The table below lists the defect formation energy, maximum gap near the Fermi level, outward shift of the neighbours and maximum shift of a host atom of 8 point defects in crystals that contain sulfur, which I calculated with PBE+D3(BJ) in the unnamed plane-wave code.

| crystal | crystal structure | defect | defect formation energy (eV) | max. gap near the Fermi level (eV) | mean outward shift of neighbours (Å) | max. shift of a host atom (Å) |
|---|---|---|---|---|---|---|
| HfSeS | P3m1 | Hf vacancy, +1.5% biaxial strain in the (0001) plane, cell of 26 atoms | 7.098 | 1.157 | 0.2 | 0.968 |
| GaS | R-3m | Ga vacancy, +2.4% biaxial strain in the (0001) plane, cell of 63 atoms | 1.084 | 0.929 | -0.6 | 1.203 |
| SnSeS | P-3m1 | Se-on-S antisite, cell of 24 atoms | 0.225 | 0.742 | 0.0 | 0.034 |
| GaIn3Se3S | P3m1 | S-on-Se antisite (site 3 of 3), cell of 32 atoms | -0.278 | 0.418 | 0.0 | 0.031 |
| PtSnSe2S2 | Pm | Pt vacancy, cell of 23 atoms | 3.054 | 0.393 | 0.1 | 0.724 |
| Bi4Te3S3 | C2/m | S-on-Te antisite (3-fold site), cell of 30 atoms | -0.257 | 0.353 | -0.1 | 0.136 |
| Sn2SeS3 | Cm | S vacancy (site 1 of 3), +0.75% biaxial strain in the (100) plane, cell of 35 atoms | 1.971 | 0.232 | 0.1 | 0.783 |
| TiSn2Se3S3 | P3m1 | Se-on-S antisite (site 2 of 3), cell of 36 atoms | 0.297 | 0.214 | 0.0 | 0.063 |

On the whole, the outward shift of the neighbours is larger where the defect formation energy is higher. I note the Ga vacancy in GaS against the S-on-Se antisite in GaIn3Se3S as an exception: the defect formation energy is 1.084 eV vs. -0.278 eV, so the defect formation energy of the Ga vacancy in GaS is higher, while its outward shift of the neighbours, -0.6 Å, is smaller than the 0.0 Å I get for the S-on-Se antisite in GaIn3Se3S. The Hf vacancy in HfSeS has the largest outward shift of the neighbours in the table, 0.2 Å, and the Ga vacancy in GaS has the smallest outward shift of the neighbours, -0.6 Å.